For 13 crystals with the wurtzite structure, the table gives band gaps. Everything in it was computed with revTPSS in VASP. The atomic positions and cells were relaxed with PBEsol first, and the calculations here were run on those structures. The mean atomic mass is taken from the formula, not from any of the calculations.

| crystal | mean atomic mass (u) | band gap (eV) |
|---|---|---|
| InSb | 118.29 | 0.0 |
| AgI | 117.39 | 1.6 |
| InSe | 96.90 | 0.0 |
| InAs | 94.87 | 0.0 |
| GaAs | 72.32 | 0.6 |
| SnC | 65.36 | 0.9 |
| InN | 64.41 | 0.0 |
| GeC | 42.32 | 2.2 |
| GaN | 41.87 | 1.8 |
| AlN | 20.49 | 4.1 |
| SiC | 20.05 | 2.1 |
| BeO | 12.51 | 7.5 |
| BN | 12.41 | 5.0 |

The series BN 5.0 eV, AlN 4.1 eV, GaN 1.8 eV, InN 0.0 eV swaps one element for the next one down its group, and each swap lowers the band gap. Broadly, the crystals with a larger band gap are the ones with a lower mean atomic mass, though there are exceptions.

A case that breaks the pattern is AgI. Its band gap is larger than that of InN (1.6 eV vs. 0.0 eV), and still its mean atomic mass is higher, 117.39 u against 64.41 u for InN. The 4 crystals that contain indium have a mean band gap of 0.0 eV. The rest come to 2.9 eV.